### Net spin moment per atom and work function for a set of films that contain iron

For 13 films that contain iron we calculated the net spin moment per atom and work function with WC, using SIESTA 5.4.2, and collected the results in the table below. The atomic positions and cell shapes were taken from a prior relaxation with PBEsol.

| crystal | crystal structure | film | net moment per atom (μB) | work function (eV) |
|---|---|---|---|---|
| Fe3Pt(111) | Cu3Au type | 10.6 Å | 2.17 | 4.78 |
| Fe2PdPt(110) | Pmmm | 4.3 Å | 1.75 | 4.87 |
| Fe3Sn(0001) | P6_3/mmc | 6.4 Å | 1.73 | 4.45 |
| FeCo2Ni(100) | I-4m2 | 5.2 Å | 1.72 | 4.40 |
| Fe2NiPt(110) | Pmmm | 6.4 Å | 1.72 | 5.01 |
| FeCoNi(100) | I4mm | 4.9 Å | 1.71 | 4.08 |
| FePt(110) | P4/mmm | 9.5 Å | 1.70 | 4.81 |
| AlFeCo2(110) | Heusler | 8.0 Å | 1.21 | 4.65 |
| Fe2O3(0001) | R-3c | 6.6 Å | 0.93 | 3.82 |
| FeBi2(101) | I4/mcm | 10.9 Å | 0.81 | 3.93 |
| Fe2MoB4(001) | Immm | 6.3 Å | 0.48 | 4.32 |
| V2FeRu(110) | P4/mmm | 4.1 Å | 0.02 | 4.35 |
| Al3Fe2(001) | I4/mmm | 7.1 Å | 0.00 | 3.09 |

The largest net spin moment per atom here is that of Fe3Pt(111), 2.17 μB, and the smallest is that of Al3Fe2(001), 0.00 μB. Across the table, a larger work function tends to go with a larger net spin moment per atom. Fe2NiPt(110) and Fe3Pt(111) go against this tendency. Fe2NiPt(110) has the larger work function of the two (5.01 eV against 4.78 eV), yet its net spin moment per atom (1.72 μB) is smaller than that of Fe3Pt(111) (2.17 μB). On average, the net spin moment per atom is 1.83 μB for the 4 crystals that contain platinum, and 0.96 μB for the rest.